**Minimum direct gaps of crystals that contain yttrium**

For 11 crystals that contain yttrium, the minimum direct gaps were calculated with r2SCAN, using Quantum ESPRESSO. The results are given in the following table. These calculations were performed on structures relaxed in advance with PBEsol. The mean atomic mass required no calculation of the crystal and was obtained from the formula alone.

| crystal | structure | minimum direct gap (eV) | mean atomic mass (u) |
|---|---|---|---|
| YAlN2 | P3m1 | 2.84 | 36.0 |
| YF3 | ReO3 type | 8.46 | 36.5 |
| YNbO4 | P2_1 | 3.33 | 41.0 |
| YSc4N5 | R-3m | 1.15 | 33.9 |
| YF3 | R-3c | 8.04 | 36.5 |
| LaYAl2O6 | R32 | 5.32 | 37.8 |
| LaYTaNbO8 | P2 | 4.23 | 52.5 |
| YAlO3 | Pnma | 6.43 | 32.8 |
| YTaO4 | P-4m2 | 2.92 | 55.6 |
| LaYAl2O6 | I-42m | 4.19 | 37.8 |
| La5YO9 | Cm | 4.43 | 61.8 |

Of the crystals in the table, YF3 (ReO3 type) had the largest minimum direct gap, at 8.46 eV, and YSc4N5 the smallest, at 1.15 eV. Ordering the crystals by minimum direct gap did not bring their mean atomic mass into any evident pattern. A similar minimum direct gap did not imply a similar mean atomic mass: LaYTaNbO8 and LaYAl2O6 (I-42m), with 4.23 eV and 4.19 eV, had a mean atomic mass of 52.5 u and 37.8 u respectively.